## Summary of band gaps across crystals with the rock-salt structure

Calculated band gaps for 15 crystals with the rock-salt structure are tabulated here. Method: r2SCAN+SOC, program: VASP 6.6.1. These calculations use structures previously relaxed with PBEsol. Only the mean atomic mass is not computed here. It is derived from the formula.

| crystal | mean atomic mass (u) | band gap (eV) |
|---|---|---|
| CeS | 86 | 0.00 |
| LaS | 85 | 0.00 |
| LuTe | 151 | 0.00 |
| MnS | 43 | 0.00 |
| YS | 60 | 0.00 |
| PbS | 120 | 0.21 |
| ScN | 29 | 0.27 |
| InN | 64 | 0.51 |
| TlI | 166 | 1.92 |
| TlBr | 142 | 2.10 |
| BaSe | 108 | 2.19 |
| CaSe | 60 | 2.31 |
| TlCl | 120 | 2.36 |
| SrSe | 83 | 2.44 |
| AlN | 20 | 5.39 |

No clear link between the mean atomic mass and the band gap is visible here. Going down the group in TlCl 2.36 eV, TlBr 2.10 eV, TlI 1.92 eV, the band gap goes down at each step. Of the entries, 5 contain sulfur. Their band gap averages 0.04 eV, that of the others 1.95 eV.